# Table: band gaps for crystals that contain thallium

We calculate band gaps for 6 crystals that contain thallium with r2SCAN+SOC, using the unnamed code, and list them below. The calculations do not produce the mean atomic mass. The formula determines it.

| crystal | mean atomic mass (u) | band gap (eV) |
|---|---|---|
| TlI (CsCl type) | 165.6 | 1.1 |
| Tl4HgI6 (P4/mnc) | 161.8 | 1.5 |
| TlF (Pbcm) | 111.7 | 3.2 |
| Tl3AsS4 (Pnma) | 102.0 | 1.7 |
| TlAsS2 (P2_1/c) | 85.9 | 1.7 |
| TlCdF3 (cubic perovskite) | 74.8 | 4.1 |

Of all entries, TlI shows the smallest band gap, 1.1 eV, and TlCdF3 the largest band gap, 4.1 eV. Crystals with a larger band gap tend to have a lower mean atomic mass. Compare TlF with TlAsS2: the band gap of TlF is larger at 3.2 eV (against 1.7 eV), but its mean atomic mass of 111.7 u is higher than the 85.9 u of TlAsS2.